**Table of distance to the site's neighbours and change in volume per atom for point defects in crystals that contain sulfur**

The distance to the site's neighbours and change in volume per atom shown here for 10 point defects in crystals that contain sulfur come from SevenNet-0+D3(BJ) calculations run in SevenNet.

| crystal | crystal structure | defect | mean distance to neighbours (Å) | change in volume (%) |
|---|---|---|---|---|
| HfSnSe2S2 | P3m1 | F-doped, cell of 24 atoms | 2.294 | -3.56 |
| TiSn2Se3S3 | P3m1 | Ga-doped, cell of 36 atoms | 2.551 | -0.62 |
| Ga4In4Se7S | Pm | 12.5% Pb | 2.761 | 1.98 |
| In2SeS | P-6m2 | As-doped, cell of 32 atoms | 2.595 | 0.43 |
| SnSeS | P3m1 | 25% Sb | 2.752 | -0.40 |
| Mo2Te2SeS | P3m1 | 12.5% Sb | 2.716 | -0.37 |
| ZnS | zinc blende | 3.7% Au | 2.410 | 0.53 |
| ZrHfS4 | C2/m | 16.7% Bi | 2.731 | 1.42 |
| Zn2BeHg3S6 | Cm | 8.33% I | 2.808 | 5.57 |
| Sn2SeS3 | P3m1 | Br-doped, +1% biaxial strain in the (0001) plane, cell of 24 atoms | 2.846 | 2.17 |

Change in volume per atom and distance to the site's neighbours tend to rise together here: a larger distance to the site's neighbours mostly comes with a larger change in volume per atom. Against the tendency, SnSeS with 25% Sb has a larger distance to the site's neighbours than ZnS with 3.7% Au (2.752 Å against 2.410 Å) and still a change in volume per atom that is smaller, -0.40 % against 0.53 %. Of all entries, Br-doped Sn2SeS3 has the largest distance to the site's neighbours, at 2.846 Å, and F-doped HfSnSe2S2 the smallest, at 2.294 Å.